**Computed mean nearest-neighbour distance and longitudinal speed of sound for a set of crystals that contain aluminium**

With CP2K, the mean nearest-neighbour distance and longitudinal speed of sound were computed at the PBE+D3(BJ) level for 8 crystals that contain aluminium, which are collected in the following table.

| crystal | structure | mean nearest-neighbour distance (Å) | longitudinal speed of sound (km/s) |
|---|---|---|---|
| InAlSb2 | R3m | 2.71 | 4.015 |
| AlIn2As3 | I-4m2 | 2.56 | 4.447 |
| Al2SbAs | P3m1 | 2.52 | 5.129 |
| AlAs | Pa-3 | 2.42 | 5.667 |
| AlInP2 | P-4m2 | 2.42 | 5.862 |
| Al4AsP3 | Amm2 | 2.37 | 7.305 |
| AlP | wurtzite | 2.36 | 7.949 |
| AlN | wurtzite | 1.89 | 10.503 |

The largest mean nearest-neighbour distance in the table is found for InAlSb2 (2.71 Å), the smallest for AlN (1.89 Å). The mean nearest-neighbour distance and the longitudinal speed of sound largely run in opposite directions: the higher the longitudinal speed of sound, the smaller the mean nearest-neighbour distance in most cases.